Here I have collected maximum zone-centre phonon frequency without LO shift, minimum direct gap and minimum optical phonon frequency for 13 crystals of four elements. All values were calculated with PBE, using VASP.

```
crystal      structure  max. phonon at Γ, no LO shift (cm⁻¹)  minimum direct gap (eV)  min. optical phonon at Γ (cm⁻¹)
AlAsPN             R3m                                637.68                     0.89                              118
RbKMg2F6         Fm-3m                                451.81                     6.92                              110
Sc2SiGeO7           Cm                               1052.70                     4.48                               97
RbKHgO2           I4mm                                589.04                     2.04                               63
NaCaIn3P4        P-43m                                349.68                     0.51                               62
NaLuSeS         I4_1md                                252.72                     1.96                               53
Sr2ZrHfO6         P4mm                                754.85                     3.78                               44
Zn5Te2SeS2       I-4m2                                284.07                     0.91                               40
K4ZnBiAs           R3m                                286.20                     0.52                               28
Li6AgBiO6         R-3m                                579.28                     0.62                              -59
LiAg3Br2Cl2       P4mm                                263.98                     2.41                             -137
Ca2InAgO4       P4/mmm                                782.97                     1.71                             -166
Be2GaN2Cl        P-6m2                                781.57                     1.15                             -214
```

Of all entries, RbKMg2F6 shows the largest minimum direct gap (6.92 eV) and NaCaIn3P4 the smallest (0.51 eV). In this table I see no clear relation between minimum direct gap and minimum optical phonon frequency. Negative entries in the phonon frequency table are how imaginary frequencies are listed here. Where one appears, the structure is not stable in the form that was computed.